### Crystals of space group I-4m2: calculated effective electron mass and minimum direct gap

For 10 crystals of space group I-4m2, the table reports effective electron mass and minimum direct gap. All entries come from PBE calculations run in CP2K 2026.2. Before the calculations, each structure was relaxed with PBEsol.

| crystal | electron mass (mₑ) | minimum direct gap (eV) |
|---|---|---|
| Ga2InAs2P | 0.031 | 0.398 |
| Cd5TeSe4 | 0.053 | 0.466 |
| ZrSO | 0.181 | 0.774 |
| Mg5TeSe4 | 0.193 | 2.059 |
| Al5Sb2P3 | 0.252 | 0.887 |
| Y2GeS4 | 0.377 | 1.374 |
| La3Ti2N3O4 | 0.425 | 0.975 |
| Hf2SiGeO8 | 0.602 | 4.866 |
| Lu2AsPO8 | 0.603 | 4.244 |
| TaSi2BiO8 | 1.203 | 1.702 |

Hf2SiGeO8 has the largest minimum direct gap in the table, at 4.866 eV, and Ga2InAs2P the smallest, at 0.398 eV. In general, a larger minimum direct gap goes with a larger effective electron mass in this table. Consider Mg5TeSe4 and La3Ti2N3O4. Although the minimum direct gap of Mg5TeSe4 is larger (2.059 eV against 0.975 eV), its effective electron mass is smaller: 0.193 mₑ against 0.425 mₑ. Of the entries, 5 contain oxygen. Their mean minimum direct gap is 2.512 eV, against 1.037 eV for the remainder.